For 11 crystals of three elements, the table gives volume per atom and density. The values come from MACE-MPA-0 calculations that I run in MACE 0.3.16.

| crystal | structure | volume per atom (Å³) | density (g/cm³) |
|---|---|---|---|
| Li4BrCl3 | R-3m | 18.23 | 2.4 |
| BaSnS2 | P2_1/c | 30.57 | 4.3 |
| AlI3O9 | P6_3 | 14.97 | 4.7 |
| Cd3Te2Se | P3m1 | 34.58 | 5.4 |
| Zr3TiN4 | I4/mmm | 11.69 | 6.7 |
| VNi2Sn | Heusler | 13.83 | 8.6 |
| InNi2Sb | Pmn2_1 | 16.78 | 8.8 |
| LuBiO4 | I4_1/a | 12.97 | 9.6 |
| CoAgRu2 | Pmmm | 14.18 | 10.8 |
| TaVN2 | P-3m1 | 9.96 | 10.8 |
| Ta2CN | Imm2 | 11.26 | 14.3 |

TaVN2 has the smallest volume per atom, 9.96 Å³, and Cd3Te2Se the largest, 34.58 Å³. I see a tendency for the density to be lower in crystals whose volume per atom is larger.

CoAgRu2 and Zr3TiN4 go against this: CoAgRu2 has the larger volume per atom (14.18 Å³ against 11.69 Å³), yet its density is higher, 10.8 g/cm³ against 6.7 g/cm³. Although CoAgRu2 takes up more room per atom than Zr3TiN4, it is the denser of the two. Its mean atomic mass is 92 u compared with 47 u, and that outweighs the larger volume. The crystals that contain nitrogen (3 of them) have a mean volume per atom of 10.97 Å³, the others one of 19.51 Å³.